Point defects in crystals that contain arsenic: change in volume per atom, maximum gap near the Fermi level and substitution energy

The table lists the change in volume per atom, maximum gap near the Fermi level and substitution energy of 9 point defects in crystals that contain arsenic. All values were calculated with r2SCAN in the unnamed code.

| crystal | crystal structure | defect | change in volume (%) | max. gap near the Fermi level (eV) | substitution energy (eV) |
|---|---|---|---|---|---|
| ZnInAsSe | R3m | Cd-doped, cell of 28 atoms | 1.4 | 0.6 | 0.0 |
| AlAs | zinc blende | Bi-doped, cell of 54 atoms | 1.3 | 1.6 | 1.8 |
| Li3AsO4 | Pmn2_1 | N-doped, cell of 32 atoms | 1.0 | 2.6 | 5.2 |
| Ti4Co4SbAs3 | P-43m | Ta-doped, cell of 24 atoms | 0.7 | 1.3 | 1.7 |
| OsAs2 | Pnnm | Ge-doped, cell of 24 atoms | 0.3 | 0.7 | 1.0 |
| Ba2MgAs2 | Cmc2_1 | Rb-doped, cell of 30 atoms | 0.2 | 1.3 | 2.5 |
| CdAs2 | I4_122 | Sc-doped, cell of 24 atoms | 0.0 | 0.6 | −0.8 |
| In5As3P2 | Imm2 | Hg-doped, cell of 30 atoms | −0.2 | 0.2 | 1.6 |
| Ga4In3As2P5 | Cm | Si-doped, cell of 28 atoms | −0.3 | 1.0 | 1.8 |

The table shows a tendency. The substitution energy mostly grows with the maximum gap near the Fermi level. Compare Cd-doped ZnInAsSe with Hg-doped In5As3P2. The maximum gap near the Fermi level is larger for Cd-doped ZnInAsSe (0.6 eV against 0.2 eV). The substitution energy is lower for Cd-doped ZnInAsSe (0.0 eV against 1.6 eV). This runs against the tendency. No crystal in the table has a maximum gap near the Fermi level above that of N-doped Li3AsO4, which is 2.6 eV. None has a maximum gap near the Fermi level below that of Hg-doped In5As3P2, which is 0.2 eV.